## Crystals that contain aluminium: band gap, volume per atom and density

This table lists the band gap, volume per atom and density of 7 crystals that contain aluminium, which I calculated with revPBE in Quantum ESPRESSO 7.5. Note on the mean atomic mass: it is derived from the formula, not from the calculations.

```
crystal	structure	mean atomic mass (u)	band gap (eV)	volume per atom (Å³)	density (g/cm³)
Nb3AlPtW3	R3	132	0.00	16.722	13.062
LuMn4Al8	I4/mmm	47	0.00	14.584	5.348
GaAlP2	P-4m2	40	1.69	21.165	3.112
AlInO3	R32	38	2.36	11.033	5.713
Li2AlPd	F-43m	37	0.00	14.568	4.197
Al5InN6	R32	28	2.12	11.010	4.195
AlN	wurtzite	20	4.00	10.757	3.164
```

Most crystals with a larger volume per atom also come out with a higher mean atomic mass. Against this tendency, the mean atomic mass of GaAlP2 (40 u) is lower than that of Nb3AlPtW3 (132 u), although GaAlP2 has a larger volume per atom (21.165 Å³ against 16.722 Å³).